# Calculated band gap and mean nearest-neighbour distance for sheets that contain bismuth

In this example, CP2K and PBEsol were used to calculate the band gap and mean nearest-neighbour distance for 10 sheets that contain bismuth, and the results are collected in the table below.

```
crystal          band gap (eV)  mean nearest-neighbour distance (Å)
Ge3Bi3SbAs2Se12           0.00                               2.7452
GeBi2S4                   0.00                               2.7150
Ge3Bi3Sb2AsSe12           0.00                               2.7603
Sn2BiPCl2                 0.34                               2.4794
InBiTe2S                  0.49                               2.8869
Bi3SbSe6                  0.69                               2.8724
BiSbTe3                   0.75                               3.0532
Bi3SbS6                   0.82                               2.7367
BiSbTeSe2                 0.83                               2.9040
PbBi2Te4                  0.95                               3.1484
```

Next, compare mean nearest-neighbour distance and band gap. In this table, a larger mean nearest-neighbour distance usually goes along with a larger band gap. Looking closely, InBiTe2S and Bi3SbS6 do not fit the pattern. The mean nearest-neighbour distance is 2.8869 Å for InBiTe2S and 2.7367 Å for Bi3SbS6, while the band gap is 0.49 eV for InBiTe2S and 0.82 eV for Bi3SbS6, so the band gap of InBiTe2S is smaller. For a further exception, take Ge3Bi3SbAs2Se12 and Sn2BiPCl2. You would expect Ge3Bi3SbAs2Se12, with the larger mean nearest-neighbour distance of 2.7452 Å against 2.4794 Å, to follow the trend. Its band gap, however, is smaller: 0.00 eV for Ge3Bi3SbAs2Se12 compared with 0.34 eV for Sn2BiPCl2. Among these crystals, PbBi2Te4 has the largest mean nearest-neighbour distance (3.1484 Å). The smallest value, 2.4794 Å, is found for Sn2BiPCl2.